**Computed formation energy and Fermi velocity of crystals of three elements**

Below are the formation energy and Fermi velocity of 11 crystals of three elements. These were computed, not measured. We used BLYP as run in VASP. The mean atomic mass was not a result of the calculations. It followed from the formula.

| crystal | formation energy (eV/atom) | mean atomic mass (u) | mean Fermi velocity (×10⁵ m/s) |
|---|---|---|---|
| ZrNbNi2 (Pm) | -0.3211 | 75.38 | 1.822 |
| ZrNbFe2 (Amm2) | -0.0806 | 73.95 | 2.285 |
| Hf2AlN (R-3m) | -0.9959 | 99.49 | 4.914 |
| Hf2CN (R3m) | -1.1353 | 95.75 | 4.918 |
| NiSnN2 (P3m1) | 0.5281 | 51.35 | 2.839 |
| HfMo2N (Cmmm) | -0.4259 | 96.10 | 3.325 |
| HfTi2N (Cmmm) | -0.9721 | 72.06 | 3.436 |
| HfW2N (Cmmm) | -0.3087 | 140.04 | 3.501 |
| Nb2AlN (R-3m) | -0.5757 | 56.70 | 2.486 |
| Ti2CN (R3m) | -1.0051 | 30.44 | 3.541 |
| Zr2CN (R3m) | -1.0701 | 52.12 | 4.172 |

We saw a tendency in the table. Where the Fermi velocity was higher, the formation energy was mostly lower. NiSnN2 went against this. Its Fermi velocity was higher than that of ZrNbNi2 (2.839 ×10⁵ m/s against 1.822 ×10⁵ m/s). Yet its formation energy was higher: 0.5281 eV/atom against -0.3211 eV/atom. HfW2N and Nb2AlN also broke the trend. The Fermi velocity of HfW2N was 3.501 ×10⁵ m/s, and that of Nb2AlN was 2.486 ×10⁵ m/s. So HfW2N had the higher Fermi velocity. Even so, its formation energy of -0.3087 eV/atom was higher than the -0.5757 eV/atom of Nb2AlN. Compare HfW2N with Ti2CN. Their Fermi velocity values were close, 3.501 ×10⁵ m/s and 3.541 ×10⁵ m/s. Their formation energy values, -0.3087 eV/atom and -1.0051 eV/atom, were clearly apart. Consider Ti2CN -1.0051 eV/atom, Zr2CN -1.0701 eV/atom, Hf2CN -1.1353 eV/atom. Only one element changed, moving down a group. The formation energy decreased every time. NiSnN2 had the highest formation energy in the table, 0.5281 eV/atom. Hf2CN had the lowest, -1.1353 eV/atom.